The following values of Fermi velocities were obtained from SCAN calculations in VASP for 12 crystals of three elements. The crystal structures had been relaxed with PBEsol before these calculations. The mean atomic masses are obtained from the formulas, not from the calculations.

```
crystal  structure  mean Fermi velocity (×10⁵ m/s)  mean atomic mass (u)
ZrCrN2       P-6m2                            1.74                    43
VAgS2          R3m                            3.75                    56
MoSiC2       P-4m2                            4.00                    37
YTaPt2        Amm2                            4.12                   165
TaVSi2        Pmm2                            4.57                    72
TaCrC2        R-3m                            5.24                    64
PdPtTe2       Pmmm                            5.51                   139
Ir2SiGe     P4/mmm                            6.56                   121
HgCdTe2       R-3m                            6.67                   142
TiTaC2      P4/mmm                            7.44                    63
Si2GeC         R3m                            8.41                    35
Ga2SbP        R-3m                           11.93                    73
```

The mean atomic mass and the Fermi velocity show no clear relation in this table.